We calculated the band gap, electron affinity and ionisation energy of 13 films that contain lead. The method was PBEsol, and the program was VASP 6.6.1. The results fill the table below.

| crystal | crystal structure | film | band gap (eV) | electron affinity (eV) | ionisation energy (eV) |
|---|---|---|---|---|---|
| SnPb2Te2Se(100) | Imm2 | 8.9 Å | 0.41 | 3.944 | 4.4 |
| Pb3TeSe2(110) | I4/mmm | 9.3 Å | 0.54 | 3.874 | 4.4 |
| Pb2SeS(11-20) | P3m1 | 10.1 Å | 1.40 | 3.051 | 4.4 |
| SnPb2S3(100) | Immm | 8.3 Å | 1.01 | 3.445 | 4.5 |
| GeSnPbC(11-20) | P3m1 | 8.1 Å | 0.38 | 4.140 | 4.5 |
| PbTe(110) | rock salt | 11.5 Å | 0.24 | 4.299 | 4.5 |
| SnPb4TeS4(11-20) | R3m | 4.2 Å | 1.40 | 3.244 | 4.6 |
| Sr3Pb2S5(001) | – | 15 Å, Pb at the surface | 1.24 | 3.417 | 4.7 |
| CdPb3Te4(11-20) | R-3m | 11.2 Å | 0.63 | 4.095 | 4.7 |
| Pb5TeSe4(11-20) | R-3m | 8.7 Å | 0.94 | 3.821 | 4.8 |
| BaSn2PbS4(010) | – | 12 Å, Pb at the surface | 1.71 | 3.224 | 4.9 |
| CaPbS2(11-20) | R-3m | 4.1 Å | 2.64 | 2.383 | 5.0 |
| MgSnPbSe3(11-20) | P3m1 | 4.1 Å | 1.87 | 3.260 | 5.1 |

At the top for band gap stands CaPbS2(11-20), with 2.64 eV. At the bottom stands PbTe(110), with 0.24 eV. Sort the crystals by electron affinity, and the band gap mostly falls as you go.

The tendency does not hold for MgSnPbSe3(11-20) and Pb2SeS(11-20). With 3.260 eV against 3.051 eV, MgSnPbSe3(11-20) has the larger electron affinity, but with 1.87 eV against 1.40 eV, its band gap is larger. The 6 crystals that contain sulfur have a mean band gap of 1.57 eV. The others average 0.72 eV.